Lattice parameter c and Poisson's ratio in a set of crystals of space group Fmm2

The table below lists the lattice parameter c and Poisson's ratio of 9 crystals of space group Fmm2, all calculated with PBEsol in VASP.

| crystal | c (Å) | Poisson's ratio |
|---|---|---|
| GaAgHg2Se2S2 | 11.47 | 0.371 |
| Ga2Ag2TeSe3 | 12.48 | 0.358 |
| Na4Mg2Se3S | 13.21 | 0.309 |
| In2CdSnAs2P2 | 11.89 | 0.299 |
| Na4Mg2SeS3 | 12.90 | 0.297 |
| Si2GeSn | 10.33 | 0.286 |
| Si3Sn | 10.16 | 0.280 |
| Al3Cu2Sn | 8.62 | 0.278 |
| Cs2TeBr3Cl3 | 10.71 | 0.261 |

Of all the crystals listed, GaAgHg2Se2S2 has the highest Poisson's ratio (0.371) and Cs2TeBr3Cl3 the lowest (0.261). As a rule, though not a strict one, the crystals with a larger lattice parameter c are also those with a higher Poisson's ratio. The tendency does not always hold. For Na4Mg2SeS3 the lattice parameter c is 12.90 Å, for GaAgHg2Se2S2 it is 11.47 Å. The Poisson's ratio of Na4Mg2SeS3 is 0.297, which is lower than the 0.371 of GaAgHg2Se2S2. Averaged over the 4 crystals that contain selenium, the Poisson's ratio comes to 0.334. For the remaining crystals the mean is 0.281.